**Fermi velocity and mean nearest-neighbour distance of crystals that contain lithium**

For each of 7 crystals that contain lithium, Fermi velocity and mean nearest-neighbour distance are given. These were obtained with MS2, run in VASP.

| crystal | structure | mean Fermi velocity (×10⁵ m/s) | mean nearest-neighbour distance (Å) |
|---|---|---|---|
| LiZn | P4/mmm | 10.923 | 2.6177 |
| LiIn2Ru | Heusler | 6.478 | 2.7834 |
| CaLi2 | I4/mmm | 5.464 | 3.1528 |
| LiY2Ru | Heusler | 4.476 | 3.0003 |
| Li2MgSn | Heusler | 8.181 | 2.8697 |
| Li2MgCd | Heusler | 9.923 | 2.8659 |
| Li2GaAu | F-43m | 10.576 | 2.6591 |

The highest Fermi velocity is found for LiZn (10.923 ×10⁵ m/s), the lowest for LiY2Ru (4.476 ×10⁵ m/s). Where the Fermi velocity is higher, the mean nearest-neighbour distance is usually smaller. Against this trend, the mean nearest-neighbour distance of CaLi2 (3.1528 Å) is larger than that of LiY2Ru (3.0003 Å), even though the Fermi velocity of CaLi2 (5.464 ×10⁵ m/s) is higher than that of LiY2Ru (4.476 ×10⁵ m/s).